Calculated values of mean nearest-neighbour distance, work function and density of states near the Fermi level are reported here for 9 films that contain ruthenium. All calculations used PBEsol as implemented in the unnamed code.

| crystal | crystal structure | film | mean nearest-neighbour distance (Å) | work function (eV) | DOS within 0.2 eV of the Fermi level (states/eV per atom) |
|---|---|---|---|---|---|
| Ir2Ru5B14(100) | – | 10 Å, Ir at the surface | 1.8956 | 5.29 | 0.266 |
| RuB2(100) | – | 10 Å, Ru at the surface | 1.8960 | 5.08 | 0.282 |
| Co2Ru5B14(100) | – | 10 Å, Co at the surface | 1.8749 | 5.08 | 0.308 |
| Fe2Ru5B14(100) | – | 10 Å, Fe at the surface | 1.8720 | 5.10 | 0.386 |
| RuO2(110) | rutile | 9.5 Å | 1.9133 | 5.31 | 0.710 |
| TiAlCoRu(110) | F-43m | 6.3 Å | 2.4703 | 4.58 | 0.780 |
| Al4CoNiRu2(100) | I4/mmm | 6.2 Å | 2.4787 | 4.93 | 0.843 |
| Ni2PtRu3(100) | Pmma | 5.6 Å | 2.5103 | 5.03 | 1.598 |
| CoIr2Ru(010) | Cm | 5.4 Å | 2.4959 | 4.82 | 1.618 |

Of all entries, CoIr2Ru(010) shows the highest density of states near the Fermi level (1.618 states/eV per atom) and Ir2Ru5B14(100) the lowest (0.266 states/eV per atom). Where the mean nearest-neighbour distance is larger, the density of states near the Fermi level is usually higher too. Compared with Fe2Ru5B14(100), Ir2Ru5B14(100) has a larger mean nearest-neighbour distance (1.8956 Å against 1.8720 Å) but a lower density of states near the Fermi level (0.266 states/eV per atom against 0.386 states/eV per atom), contrary to the tendency.